**Crystals of space group Fm-3m: volume per atom and density**

Below are LDA values of volume per atom and density for 11 crystals of space group Fm-3m, obtained with VASP. The mean atomic mass is not a calculated result but follows from the formula.

| crystal | mean atomic mass (u) | volume per atom (Å³) | density (g/cm³) |
|---|---|---|---|
| ZrHg3 | 173.25 | 20.27 | 14.19 |
| Pd3Bi | 132.06 | 16.55 | 13.25 |
| KInW2O6 | 61.76 | 12.03 | 8.53 |
| Ti3Ta | 81.14 | 16.14 | 8.35 |
| Ba2ScNbO6 | 50.85 | 13.49 | 6.26 |
| Li3Pb | 57.00 | 17.20 | 5.50 |
| TlCuF6 | 47.74 | 15.65 | 5.07 |
| Rb2NbF6 | 41.98 | 16.13 | 4.32 |
| Li3Sn | 34.88 | 16.25 | 3.56 |
| K3YF6 | 32.02 | 18.51 | 2.87 |
| Na3In | 45.95 | 26.89 | 2.84 |

Na3In has the largest volume per atom (26.89 Å³), KInW2O6 the smallest (12.03 Å³). Sorting by density reveals no consistent pattern in the volume per atom. Density equals mean atomic mass divided by volume per atom. For u and Å³, the factor 1.6605 converts the result to g/cm³.